This table covers 8 crystals of space group P3m1. Its columns hold the volume per atom, density and formation energy, which we obtain from PBEsol calculations in VASP. Unlike the other columns, the mean atomic mass is not a calculated result but follows from the formula.

```
crystal      volume per atom (Å³)  density (g/cm³)  formation energy (eV/atom)  mean atomic mass (u)
ReWTeS9                    28.643             3.80                        0.20                    66
InCu3Au3Sn5                20.269            10.17                       -0.14                   124
CdHg7Te2S6                 27.534             7.40                       -0.19                   123
AlIn2AsP2                  24.522             4.44                       -0.27                    66
Al2GaAs3                   22.853             4.22                       -0.39                    58
HfTiMo2CN3                 10.346             9.48                       -0.84                    59
K3Br2Cl                    33.661             2.57                       -1.86                    52
GdScO3                     12.442             6.68                       -3.52                    50
```

Crystals with a larger volume per atom mostly have a lower density. CdHg7Te2S6 and Al2GaAs3 break the tendency. The volume per atom is larger for CdHg7Te2S6 (27.534 Å³, against 22.853 Å³), while the density is higher for CdHg7Te2S6 (7.40 g/cm³, against 4.22 g/cm³). The mean atomic mass explains the result. For CdHg7Te2S6 it is 123 u, for Al2GaAs3 only 58 u. Since density is this mass divided by the volume per atom, CdHg7Te2S6 ends up denser even though each of its atoms occupies more space. The volume per atom is largest for K3Br2Cl and smallest for HfTiMo2CN3: 33.661 Å³ against 10.346 Å³. Keep in mind that calculations like these do not reveal whether the crystals can all be made. Some of them exist only on paper.